The table below lists the elastic constant C11 and minimum optical phonon frequency of 15 crystals that contain boron, calculated with PET-OMAD-S in UPET. The calculations do not produce the mean atomic mass, which is determined by the formula of each crystal.

| crystal | structure | C11 (GPa) | mean atomic mass (u) | min. optical phonon at Γ (cm⁻¹) |
|---|---|---|---|---|
| In4BSb4As | R-3m | 67.5 | 103.2 | −51.8 |
| InB2Sb3 | P3m1 | 109.2 | 83.6 | 35.4 |
| MoB | I4_1/amd | 485.9 | 53.4 | 152.3 |
| Sc6InB2Sb | P4/mmm | 188.2 | 52.8 | 84.9 |
| Cu4BN2Cl | P4/mmm | 147.8 | 41.1 | 49.4 |
| GaB3As2N2 | P3m1 | 236.1 | 35.0 | 104.6 |
| CrB | I4_1/amd | 502.3 | 31.4 | 184.8 |
| AlB2AsP2 | I-4m2 | 222.7 | 30.9 | 144.6 |
| YSc2BN4 | I4/mmm | 244.7 | 30.7 | −502.6 |
| BaB6 | Pm-3m | 387.1 | 28.9 | 242.9 |
| Al5B2P7 | R3m | 154.6 | 26.7 | 55.0 |
| NaBS2 | R3m | 23.1 | 24.5 | 75.0 |
| Al5BPN5 | P3m1 | 353.1 | 20.6 | 95.2 |
| MgB2 | P6/mmm | 442.8 | 15.3 | 325.2 |
| Be2B | antifluorite | 274.4 | 9.6 | 505.6 |

There is a broad tendency for a higher minimum optical phonon frequency to go with a higher elastic constant C11. NaBS2 and YSc2BN4 go against this tendency. NaBS2 has the higher minimum optical phonon frequency (75.0 cm⁻¹ against −502.6 cm⁻¹), yet its elastic constant C11 is lower (23.1 GPa against 244.7 GPa). For the 3 entries that contain indium, the mean elastic constant C11 comes to 121.6 GPa. For all other entries it is 289.6 GPa.

Imaginary phonon frequencies are listed as negative numbers. Where one appears, the structure is unstable in the form calculated.